### On the density, maximum atomic spin moment and volume per atom of crystals that contain nickel

The following table gives calculated values of the density, maximum atomic spin moment and volume per atom for 13 crystals that contain nickel. All calculations were carried out with LDA in VASP.

| crystal | density (g/cm³) | max. spin moment of an atom (μB) | volume per atom (Å³) |
|---|---|---|---|
| Mg4CdNiO6 (P2/m) | 5.3 | 1.491 | 9.58 |
| CdNi2O4 (spinel) | 6.7 | 0.595 | 10.43 |
| CdNi4HgO8 (F-43m) | 7.6 | 0.409 | 10.57 |
| Fe3CoNi8 (P2/m) | 9.4 | 2.668 | 10.23 |
| MnCoNi2 (C2/m) | 9.7 | 0.592 | 9.91 |
| HfGa3Ni12 (P4/mmm) | 10.3 | 0.000 | 10.99 |
| Co3Ni3Sb2 (P4mm) | 10.4 | 0.286 | 11.96 |
| Ni3Pd (Pmm2) | 10.4 | 0.668 | 11.27 |
| Fe3Ni4Pt (I4/mmm) | 11.3 | 2.692 | 11.01 |
| TaCo4Ni2Mo (Amm2) | 11.8 | 0.149 | 11.13 |
| CoNiCuIr (P3m1) | 13.3 | 1.611 | 11.63 |
| Ni2Pt (Cmcm) | 14.7 | 0.613 | 11.76 |
| FeNiPt2 (P4/mmm) | 16.3 | 2.918 | 12.88 |

The largest volume per atom in the table was that of FeNiPt2, 12.88 Å³, and the smallest was that of Mg4CdNiO6, 9.58 Å³. In most cases, a crystal with a larger volume per atom than another also had a higher density.

One exception was Co3Ni3Sb2: its volume per atom was larger than that of TaCo4Ni2Mo (11.96 Å³ against 11.13 Å³), yet its density, 10.4 g/cm³, was lower than the 11.8 g/cm³ of TaCo4Ni2Mo. Throughout, density followed from two quantities: the mean atomic mass, in u, and the volume per atom, in Å³. Their ratio, times 1.6605, gave the density in g/cm³.